Each row of the table is one of 13 crystals that contain selenium. The columns hold volume per atom and longitudinal speed of sound, and these were computed in UPET with PET-OMat-S+D3(BJ).

```
crystal             volume per atom (Å³)  longitudinal speed of sound (km/s)
MgZn3Be2Se6 (P31m)                 20.98                                 4.7
ZnAlCuSe3 (Cm)                     21.79                                 4.6
MgCd5SeS5 (Cm)                     25.26                                 4.2
Mg2Hg2Se3S (Fmm2)                  26.64                                 3.5
Cd2SeS (P-4m2)                     26.90                                 3.8
Mg5TeSe4 (I-4m2)                   27.20                                 4.3
Mg6Te2Se3S (P3m1)                  27.41                                 4.3
Hg2SeS (Cc)                        27.72                                 2.9
Zn2Hg3Te4Se (Cm)                   30.98                                 3.0
Cd2TeSe (R3m)                      31.64                                 3.2
Cd3Te2Se (P3m1)                    32.63                                 3.2
Cd3HgTe3Se (Cm)                    33.27                                 3.0
Cd2Hg2Te3Se (Cm)                   33.46                                 2.9
```

Averaged over the 5 crystals that contain mercury, the longitudinal speed of sound is 3.1 km/s. Averaged over all other crystals, it is 4.0 km/s. For most crystals here, the longitudinal speed of sound and the volume per atom change in opposite directions. A higher longitudinal speed of sound usually comes with a smaller volume per atom. Not every pair fits. Compare Mg6Te2Se3S (longitudinal speed of sound 4.3 km/s, volume per atom 27.41 Å³) with Mg2Hg2Se3S (longitudinal speed of sound 3.5 km/s, volume per atom 26.64 Å³). The longitudinal speed of sound is higher for Mg6Te2Se3S, and yet the volume per atom is larger. It is worth remembering that some of these crystals exist only on paper. Calculations of this kind cannot show whether all of them can be made.